Using VASP with PBE, we calculated the mean nearest-neighbour distance, work function and density of states near the Fermi level of 13 films with (111) faces that contain platinum, and the results are collected in the table.

```
crystal         crystal structure                     film  mean nearest-neighbour distance (Å)  work function (eV)  DOS within 0.2 eV of the Fermi level (states/eV per atom)
Ni2PtSi3(111)                   –  13 Å, Pt at the surface                               2.2786                5.07                                                       0.37
Ni2Cu3Pt(111)                   –  13 Å, Pt at the surface                               2.3657                5.54                                                       1.00
FeNi6Pt(111)                    –   8 Å, Fe at the surface                               2.4978                5.00                                                       1.38
MnNi6Pt(111)                    –   8 Å, Mn at the surface                               2.5223                4.90                                                       1.30
Fe3Pt2Os3(111)                  –   9 Å, Os at the surface                               2.5683                5.46                                                       1.08
Cu3Pt(111)             Cu3Au type                    8.6 Å                               2.6048                4.96                                                       0.37
Fe3Pt(111)                      –   9 Å, Fe at the surface                               2.6117                4.81                                                       1.22
Ni2Pt3(111)                     –  12 Å, Ni at the surface                               2.6179                4.83                                                       1.89
Cu2Pt3(111)                     –  12 Å, Cu at the surface                               2.6604                4.64                                                       1.13
ScAlPt6(111)                    –   9 Å, Al at the surface                               2.7193                5.05                                                       0.92
ScPt3(111)             Cu3Au type                    4.6 Å                               2.7649                4.76                                                       1.17
ScZnPt6(111)                    –   9 Å, Zn at the surface                               2.7742                4.98                                                       0.88
LaScPt6(111)                    –   9 Å, La at the surface                               2.8074                3.06                                                       0.90
```

In general, a larger mean nearest-neighbour distance goes with a smaller work function in this table. For ScAlPt6(111) (mean nearest-neighbour distance 2.7193 Å, work function 5.05 eV) and MnNi6Pt(111) (mean nearest-neighbour distance 2.5223 Å, work function 4.90 eV), the tendency fails: the larger mean nearest-neighbour distance belongs to ScAlPt6(111), yet its work function is larger. Among all entries, Ni2Cu3Pt(111) shows the largest work function (5.54 eV) and LaScPt6(111) the smallest (3.06 eV). The 4 crystals that contain scandium have a mean work function of 4.46 eV, the others one of 5.02 eV.